This table covers 11 crystals with the Heusler structure. For each crystal it gives the degree of spin polarisation near the Fermi level and lattice parameter a. The values come from calculations with PBEsol, run in Quantum ESPRESSO 7.5.

| crystal | degree of spin polarisation (%) | a (Å) |
|---|---|---|
| Co2PdGe | 58.5 | 5.807 |
| MnCo2Ge | 94.8 | 5.647 |
| NbAlCo2 | 39.2 | 5.889 |
| MnNi2Ge | 25.4 | 5.715 |
| Ir2SiGe | 13.5 | 6.039 |
| MnRh2Ge | 9.6 | 5.995 |
| FeCoNi2 | 82.6 | 5.566 |
| AlFe2W | 85.8 | 5.790 |
| CdCo2Ge | 33.1 | 5.900 |
| V2FeSi | 10.6 | 5.796 |
| MnGaPd2 | 19.9 | 6.097 |

MnGaPd2 has the largest lattice parameter a in the table, at 6.097 Å. FeCoNi2 has the smallest, at 5.566 Å. Where the lattice parameter a is larger, the degree of spin polarisation near the Fermi level is usually lower. Co2PdGe and MnNi2Ge go against this tendency. The lattice parameter a of Co2PdGe is larger, at 5.807 Å against 5.715 Å. Yet its degree of spin polarisation near the Fermi level is higher, at 58.5 % against 25.4 %. 3 crystals in the table contain iron. Their mean lattice parameter a is 5.717 Å. The mean for the other crystals is 5.886 Å. Compare AlFe2W with V2FeSi. Their lattice parameter a is close, at 5.790 Å and 5.796 Å. Their degree of spin polarisation near the Fermi level is clearly different, at 85.8 % and 10.6 %.